Computed band gap and effective electron mass of some crystals that contain nitrogen

Here we compare 7 crystals that contain nitrogen by their band gap and effective electron mass. The values are not measured but calculated, with PBEsol in CP2K.

```
crystal,band gap (eV),electron mass (mₑ)
YAl4BN6 (P3m1),1.961,0.40
ScAl2GaN4 (P2/m),1.507,0.30
NaTaN2 (R-3m),1.458,0.63
Sc2AlIn3N6 (Pmm2),0.881,0.14
HfSiGeSn3N8 (Pm),1.025,0.23
Zr3N4 (I-43d),0.741,0.34
Al2InN3 (I-4m2),1.699,0.20
```

The band gap ranges from 0.741 eV for Zr3N4 to 1.961 eV for YAl4BN6. Knowing the effective electron mass of a crystal in this table tells us little about its band gap. The 4 crystals that contain aluminium have a mean band gap of 1.512 eV, the others one of 1.075 eV.